This table gives the distance to the site's neighbours and maximum gap near the Fermi level of 10 point defects in crystals that contain carbon. The figures were calculated, using r2SCAN within VASP.

```
crystal    crystal structure                      defect  mean distance to neighbours (Å)  max. gap near the Fermi level (eV)
SiC                     P3m1                       20% N                            1.868                                 1.4
GeC              zinc blende                     6.25% P                            2.267                                 1.3
TiSiC2                   R3m                     12.5% P                            2.235                                 1.2
SnC              zinc blende  Al-doped, cell of 32 atoms                            2.053                                 1.2
CoCO3                   R-3c  In-doped, cell of 40 atoms                            2.159                                 1.1
ZrSiC2                  P3m1  Hf-doped, cell of 32 atoms                            2.129                                 1.1
LiBC                P6_3/mmc  Ge-doped, cell of 54 atoms                            1.806                                 1.0
Si4GeSnC4                I-4  Bi-doped, cell of 40 atoms                            2.485                                 1.0
ZrC                   P6_3mc  Ga-doped, cell of 36 atoms                            2.133                                 0.9
Si7SnC8                  R3m                     4.76% P                            1.836                                 0.7
```

For the distance to the site's neighbours, the extremes are Bi-doped Si4GeSnC4 (2.485 Å) and Ge-doped LiBC (1.806 Å), the former being the largest and the latter the smallest. In this table there is no clear relation between the distance to the site's neighbours and the maximum gap near the Fermi level.